Mean nearest-neighbour distance and formation energy of crystals of three elements

For 12 crystals of three elements, mean nearest-neighbour distance and formation energy as calculated with SevenNet-0 using SevenNet.

```
crystal       structure  mean nearest-neighbour distance (Å)  formation energy (eV/atom)
SiPbO4            F-43m                               1.6927                     −1.5926
Ca2SiO4           P-3m1                               1.8122                     −2.9803
InCuF4             Cmmm                               2.1426                     −1.9330
Zr2CN              R-3m                               2.3308                     −1.3441
Mg2Ni3P            R-3m                               2.4244                     −0.5015
TaNiSi     half-Heusler                               2.4388                     −0.4213
Pd4Si3Ge             R3                               2.4827                     −0.4810
Fe2Co3Ag3          P4mm                               2.5277                      0.2077
Nb4AsP3              C2                               2.5332                     −0.8672
LiAgCl2            R-3m                               2.6578                     −1.1728
Ta4Al11Ni          C222                               2.6746                     −0.3246
Mg5CdSb4          P-42m                               2.8720                     −0.2312
```

- Mg5CdSb4 tops the table in mean nearest-neighbour distance with 2.8720 Å, and SiPbO4 comes last with 1.6927 Å.
- Where mean nearest-neighbour distance is larger, formation energy is mostly higher as well.
- LiAgCl2 and TaNiSi go against this. LiAgCl2 has the larger mean nearest-neighbour distance (2.6578 Å against 2.4388 Å) but a lower formation energy (−1.1728 eV/atom against −0.4213 eV/atom).